The following table gives calculated maximum atomic spin moments for 9 crystals that contain oxygen. The calculations used MS2 and were carried out with VASP 6.6.1. The crystal structures were relaxed beforehand with PBEsol. The mean atomic mass is not a calculated result. It follows directly from the chemical formula.

```
crystal             mean atomic mass (u)  max. spin moment of an atom (μB)
HfTi2NbO8 (Cmm2)                      41                               0.4
CdFe2O4 (I4_1/amd)                    41                               1.0
NiCO3 (R-3c)                          24                               1.7
TaVO4 (P-4m2)                         49                               1.8
Pr2O3 (P-3m1)                         66                               1.9
Nd2HgSnO6 (P4/mmm)                    70                               2.9
Mn2SiO4 (spinel)                      29                               4.5
MnCO3 (R-3c)                          23                               4.6
LaEuVPO8 (I-4m2)                      42                               6.0
```

In this table, the mean atomic mass and the maximum atomic spin moment show no clear relation. The maximum atomic spin moment ranges from 0.4 μB for HfTi2NbO8 to 6.0 μB for LaEuVPO8.